**Density, formation energy and volume per atom for a set of crystals that contain oxygen**

For 6 crystals that contain oxygen, the table gives density, formation energy and volume per atom. The values come from SevenNet-0 calculations that I run in SevenNet 0.13.0. No calculation goes into the mean atomic mass. The formula fixes it.

```
crystal         structure  mean atomic mass (u)  density (g/cm³)  formation energy (eV/atom)  volume per atom (Å³)
Mg3ScAl3In2O12         Cm                    30            4.302                     -2.6587                  11.4
HfSi3PbO9           P-6c2                    44            5.162                     -2.7877                  14.1
Sr2ZrRuO6            C2/m                    46            5.715                     -2.5341                  13.5
SiPbO4             C222_1                    50            4.453                     -1.6801                  18.6
Ba3SrZr2O8           Amm2                    58            5.604                     -3.0808                  17.1
TiZnBi2O6            P4mm                    63            7.388                     -1.8183                  14.1
```

I see a tendency for the mean atomic mass to be higher in crystals whose density is higher. HfSi3PbO9 and SiPbO4 go against this: HfSi3PbO9 has the higher density (5.162 g/cm³ against 4.453 g/cm³), yet its mean atomic mass is lower, 44 u against 50 u.

Density is mean atomic mass over volume per atom, so SiPbO4 ends up less dense than HfSi3PbO9 despite its heavier atoms. Its volume per atom is 18.6 Å³, against 14.1 Å³ for HfSi3PbO9. The density ranges from 4.302 g/cm³ for Mg3ScAl3In2O12 up to 7.388 g/cm³ for TiZnBi2O6. These calculations do not show whether all of these crystals can be made, and some of them exist only on paper.